The table below lists the density of states near the Fermi level and work function of 6 films that contain ruthenium, calculated with optB86b-vdW in VASP. The crystal structures used here had been relaxed beforehand with PBEsol.

```
crystal	crystal structure	film	DOS within 0.2 eV of the Fermi level (states/eV per atom)	work function (eV)
NiRuGe2(001)	P2_1	14.2 Å	0.5	4.658
Ru2Si(001)	Pnma	3.7 Å	0.9	4.666
NiCu4Ru2(001)	–	8 Å, Ru at the surface	1.3	5.047
NiCuRu(010)	Imm2	9.0 Å	1.4	5.215
CoRu(001)	Cmcm	11.7 Å	1.5	5.237
FeCo2Ru(010)	–	8 Å, Ru at the surface	1.4	5.271
```

The work function ranges from 4.658 eV for NiRuGe2(001) up to 5.271 eV for FeCo2Ru(010). The table suggests that the density of states near the Fermi level generally follows the work function: crystals whose work function is larger mostly have a density of states near the Fermi level that is higher too. FeCo2Ru(010) is one case that doesn't fit. Its work function of 5.271 eV is larger than the 5.237 eV of CoRu(001). Its density of states near the Fermi level of 1.4 states/eV per atom is lower than the 1.5 states/eV per atom of CoRu(001).